Computed minimum direct gap and effective electron mass for a set of crystals that contain silver

Calculations with AK13 in VASP supply the minimum direct gap and effective electron mass of the 9 crystals that contain silver shown below. All structures used here were first relaxed with r2SCAN. Unlike the other columns, the mean atomic mass requires no calculation, being fixed by the formula.

```json
[
  {"crystal": "ScAg2BiS4", "structure": "P2/m", "minimum direct gap (eV)": 1.74, "electron mass (mₑ)": 0.28, "mean atomic mass (u)": 74.74},
  {"crystal": "BeAg2SnS4", "structure": "I-4", "minimum direct gap (eV)": 1.93, "electron mass (mₑ)": 0.42, "mean atomic mass (u)": 58.96},
  {"crystal": "LiAl2AgO4", "structure": "P-6m2", "minimum direct gap (eV)": 3.97, "electron mass (mₑ)": 2.35, "mean atomic mass (u)": 29.10},
  {"crystal": "Al2CuAgO4", "structure": "P-6m2", "minimum direct gap (eV)": 2.33, "electron mass (mₑ)": 0.88, "mean atomic mass (u)": 36.17},
  {"crystal": "LiCdAgSiS4", "structure": "I-4", "minimum direct gap (eV)": 3.20, "electron mass (mₑ)": 0.44, "mean atomic mass (u)": 47.94},
  {"crystal": "CdAgAuSiS4", "structure": "I-4", "minimum direct gap (eV)": 1.94, "electron mass (mₑ)": 0.30, "mean atomic mass (u)": 71.70},
  {"crystal": "Al2AgAuO4", "structure": "P-6m2", "minimum direct gap (eV)": 2.56, "electron mass (mₑ)": 0.59, "mean atomic mass (u)": 52.85},
  {"crystal": "NaCdAgSiS4", "structure": "I-4", "minimum direct gap (eV)": 3.22, "electron mass (mₑ)": 0.44, "mean atomic mass (u)": 49.95},
  {"crystal": "CdCuAgSiS4", "structure": "I-4", "minimum direct gap (eV)": 1.97, "electron mass (mₑ)": 0.34, "mean atomic mass (u)": 55.02}
]
```

Crystals with a higher mean atomic mass tend, on the whole, to have a smaller effective electron mass. The tendency does not hold for Al2AgAuO4 and LiCdAgSiS4. With a mean atomic mass of 52.85 u, Al2AgAuO4 lies above LiCdAgSiS4 at 47.94 u, yet the effective electron mass of Al2AgAuO4 is larger, with 0.59 mₑ against 0.44 mₑ.